### Results for crystals of space group P2/m that contain carbon: lattice parameters b

Calculations with SevenNet-l3i5, carried out in SevenNet 0.13.0, provide the lattice parameters b of the 10 crystals of space group P2/m that contain carbon listed below. The mean atomic mass is not a calculated result. It follows directly from the chemical formula.

```
crystal	mean atomic mass (u)	b (Å)
Ta6P5C	104.4	3.41
Hf2CN	95.7	3.25
ZrHfCN	73.9	3.27
Ge5C	62.5	3.71
Nb6P5C	60.4	3.45
SrNb2C2	59.5	3.29
Ge3C	57.5	3.53
TiTaV2C4	47.3	3.04
Ti6TaWC8	46.8	3.08
Ti6P5C	37.8	3.37
```

The largest lattice parameter b in the table belongs to Ge5C (3.71 Å). The smallest belongs to TiTaV2C4 (3.04 Å). No clear relation between lattice parameter b and mean atomic mass is apparent in this table. Separating the 3 crystals that contain titanium from the rest gives mean lattice parameters b of 3.16 Å and 3.42 Å, respectively.

Not every crystal considered here is necessarily one that can be made. Calculations of this kind do not decide that, and some of the crystals exist only on paper.